We calculated the mean nearest-neighbour distances of 9 crystals of three elements with PBEsol, using VASP 6.6.1, and collected the results in the table. Unlike the other columns, the mean atomic mass comes from the chemical formula, not from the calculations.

| crystal | structure | mean nearest-neighbour distance (Å) | mean atomic mass (u) |
|---|---|---|---|
| NiPtGe | P6_3/mmc | 2.482 | 108.80 |
| Ag4Br3Cl | Pm-3m | 2.811 | 88.33 |
| LiW2O4 | spinel | 1.869 | 62.66 |
| ZrMo5N6 | P-3m1 | 2.148 | 54.58 |
| Cu2GeS3 | Imm2 | 2.240 | 49.32 |
| Si4Ge3C | Cm | 2.155 | 42.78 |
| MnCoF4 | Cmmm | 2.029 | 31.64 |
| MgAs2O6 | P-42_1m | 1.799 | 30.02 |
| GaBN2 | R3m | 1.649 | 27.14 |

Start with the extremes: the mean nearest-neighbour distance is largest for Ag4Br3Cl, at 2.811 Å, and smallest for GaBN2, at 1.649 Å. Crystals with a higher mean atomic mass mostly have a larger mean nearest-neighbour distance as well. One pair that goes against it is LiW2O4 (mean atomic mass 62.66 u, mean nearest-neighbour distance 1.869 Å) and Si4Ge3C (mean atomic mass 42.78 u, mean nearest-neighbour distance 2.155 Å). LiW2O4 has the higher mean atomic mass, yet its mean nearest-neighbour distance is smaller.